For 6 crystals with the half-Heusler structure I calculated the elastic constant C12, lattice parameter a and elastic constant C11 with EAM, using LAMMPS 22 Jul 2025. The results are in the table below.

```
crystal,C12 (GPa),a (Å),C11 (GPa)
AlCoAg,99.20,5.945,93.22
AlCuPt,117.59,5.688,171.05
AlCuAg,86.05,5.940,118.94
AlCoPt,152.01,5.705,197.53
CuAgPt,103.10,5.760,154.24
NiCuPt,144.64,5.480,147.54
```

As a rule, the higher the elastic constant C12, the smaller the lattice parameter a, although the trend is not strict. One case against the trend: for AlCoAg the elastic constant C12 is 99.20 GPa and the lattice parameter a is 5.945 Å, for AlCuAg the elastic constant C12 is 86.05 GPa and the lattice parameter a is 5.940 Å. The higher elastic constant C12 here comes with the larger lattice parameter a. Averaged over the 3 crystals that contain silver, the lattice parameter a is 5.882 Å, against 5.624 Å for the rest. Of all entries, AlCoAg has the largest lattice parameter a, at 5.945 Å, and NiCuPt has the smallest, at 5.480 Å.